Calculations with G0W0@LDA in ABINIT 10.8.3 were made for 11 crystals that contain zinc, and the band gaps obtained from them are listed below. Relaxation of the crystal structures had been carried out earlier, with PBE. No calculation was needed for the mean atomic mass, which was obtained from the formula of each crystal.

```
crystal                    band gap (eV)  mean atomic mass (u)
ZnCdTe2 (P3m1)                     1.192                   108
ZnCdSeS (P3m1)                     1.832                    72
ZnSe (zinc blende)                 1.813                    72
CdZnS2 (P3m1)                      2.329                    60
Zn2SeS (P3m1)                      2.125                    60
ZnS (zinc blende)                  3.192                    49
ZnO (rock salt)                    2.321                    41
MgZnO2 (P-4m2)                     3.942                    30
MgZnO2 (P3m1)                      3.663                    30
MgZnF4 (Cmmm)                      8.986                    28
LiZnF3 (cubic perovskite)          2.738                    26
```

The largest band gap in the table was that of MgZnF4, 8.986 eV, and the smallest was that of ZnCdTe2, 1.192 eV. Crystals with a higher mean atomic mass tended to have a smaller band gap. An exception was found in MgZnO2 (P-4m2) and LiZnF3. Although the mean atomic mass was higher for MgZnO2 (P-4m2) (30 u) than for LiZnF3 (26 u), the band gap of MgZnO2 (P-4m2) was larger: 3.942 eV against 2.738 eV. For the 3 crystals that contain magnesium, the mean band gap was 5.530 eV. For the rest of the table it was 2.193 eV.